# Results for crystals of space group P-6m2: mean nearest-neighbour distance and degree of spin polarisation near the Fermi level

Below are mean nearest-neighbour distance and degree of spin polarisation near the Fermi level for 6 crystals of space group P-6m2, as obtained from calculations with PBEsol in the unnamed plane-wave code.

```
crystal,mean nearest-neighbour distance (Å),degree of spin polarisation (%)
GaRu6Sn,2.68,2.81
Fe3Mo3Sn2,2.59,6.03
Mn3Fe3Sn2,2.49,27.73
Na2VCS,2.37,27.96
HfCrN2,2.12,30.33
EuAlGe,2.72,75.69
```

Sorting the entries by degree of spin polarisation near the Fermi level does not produce any clear trend in mean nearest-neighbour distance. The mean nearest-neighbour distance ranges from 2.12 Å for HfCrN2 to 2.72 Å for EuAlGe.